This table covers 8 crystals that contain silicon and gives mean nearest-neighbour distance, density, density of states near the Fermi level and minimum optical phonon frequency for each. The values come from r2SCAN calculations run in the unnamed code.

| crystal | mean nearest-neighbour distance (Å) | density (g/cm³) | DOS within 0.2 eV of the Fermi level (states/eV per atom) | min. optical phonon at Γ (cm⁻¹) |
|---|---|---|---|---|
| TiSi (NiAs type) | 2.6551 | 4.25 | 0.54 | 178.3 |
| VWSi4 (P4/mmm) | 2.5401 | 7.40 | 0.29 | 198.9 |
| LuTiSi (P4/nmm) | 2.7627 | 7.17 | 0.79 | 95.4 |
| LaSi2Ge2 (P-3m1) | 2.5821 | 5.21 | 0.52 | 93.9 |
| TiReSi (P-62m) | 2.5037 | 10.17 | 0.22 | 147.2 |
| CaSi2 (R-3m) | 2.6399 | 2.38 | 0.19 | 169.7 |
| TiTaSi2 (R-3m) | 2.5448 | 7.11 | 0.56 | 164.9 |
| Si3C (P2_1/m) | 2.0180 | 2.58 | 0.13 | -582.6 |

Where the density of states near the Fermi level is higher, the mean nearest-neighbour distance is mostly larger too. Compare VWSi4 with CaSi2. The density of states near the Fermi level is 0.29 states/eV per atom for VWSi4 and 0.19 states/eV per atom for CaSi2. The mean nearest-neighbour distance is 2.5401 Å and 2.6399 Å. So VWSi4 has the higher density of states near the Fermi level and yet the smaller mean nearest-neighbour distance. The 4 crystals that contain titanium have a mean density of states near the Fermi level of 0.53 states/eV per atom. The others average 0.28 states/eV per atom. No crystal in the table exceeds LuTiSi in density of states near the Fermi level, at 0.79 states/eV per atom. None falls below Si3C, at 0.13 states/eV per atom. Where the table gives a negative frequency, that mode is imaginary. So the structure is not stable in the form shown.